The following table summarizes calculated formation energy, minimum direct gap and effective hole mass for 8 crystals that contain boron. The calculations employed PBE as implemented in VASP.

```
crystal            formation energy (eV/atom)  minimum direct gap (eV)  hole mass (mₑ)
KBe2BH2O3 (R32)                        −1.742                     5.05             2.2
Sc2Al5BN8 (P3m1)                       −1.219                     2.71             1.7
SiPbB2O6 (R-3)                         −2.238                     4.66             1.6
Sc2PbB2S7 (R32)                        −0.868                     2.24             1.4
Al3BN4 (Cmc2_1)                        −1.169                     3.89             0.7
Sc3In3B2N8 (P3m1)                      −0.396                     0.40             0.5
Ga2B3PN4 (Imm2)                        −0.359                     0.99             0.4
Ga3B2P5 (R3m)                          −0.169                     0.91             0.2
```

Of all entries, Ga3B2P5 shows the highest formation energy, −0.169 eV/atom, whereas the formation energy of SiPbB2O6, −2.238 eV/atom, is the lowest. With some exceptions, the crystals with a higher formation energy show a smaller effective hole mass. This tendency is not without exceptions. Although KBe2BH2O3 has the higher formation energy (−1.742 eV/atom against −2.238 eV/atom for SiPbB2O6), its effective hole mass of 2.2 mₑ is larger than that of SiPbB2O6, 1.6 mₑ.